### Crystals of space group I4mm: density, formation energy and mean nearest-neighbour distance

For 13 crystals of space group I4mm we calculated the density, formation energy and mean nearest-neighbour distance with PET-OMat-S, using UPET 0.3.1, and the results are collected in the following table.

```
crystal,density (g/cm³),formation energy (eV/atom),mean nearest-neighbour distance (Å)
Hf4Mo3C3N4,11.439,-0.8098,2.178
LaIrGe3,8.932,-0.7242,2.607
EuPtGe3,9.129,-0.6622,2.650
SrPt2BiP,10.496,-0.5906,2.682
BaGaNi2Si,5.834,-0.4156,2.534
CdPb2Te2Se,7.579,-0.3978,3.042
Ba2Mn2BiSb3,6.339,-0.3974,3.075
Cd4SnTe2S3,6.034,-0.3540,2.690
ZnPb2Te2Se,7.491,-0.3301,2.867
Ni6SiSe2,7.609,-0.3194,2.393
HgPb2Te2Se,8.104,-0.2913,3.053
VMoS5,2.382,-0.2075,2.226
RuMoS5,2.740,0.1349,2.241
```

On the whole, the density goes down as the formation energy goes up: where the formation energy is higher, the density tends to be lower. HgPb2Te2Se and BaGaNi2Si go against this. Although HgPb2Te2Se has the higher formation energy of the two, -0.2913 eV/atom against -0.4156 eV/atom, its density is higher, 8.104 g/cm³ against 5.834 g/cm³.

We find a further case in Ni6SiSe2 and Ba2Mn2BiSb3. With -0.3194 eV/atom, the formation energy of Ni6SiSe2 is higher than the -0.3974 eV/atom of Ba2Mn2BiSb3, yet the density of Ni6SiSe2, 7.609 g/cm³, is higher than that of Ba2Mn2BiSb3, 6.339 g/cm³. The series ZnPb2Te2Se -0.3301 eV/atom, CdPb2Te2Se -0.3978 eV/atom, HgPb2Te2Se -0.2913 eV/atom swaps one element for the next one down its group, and the formation energy goes up at some steps and down at others.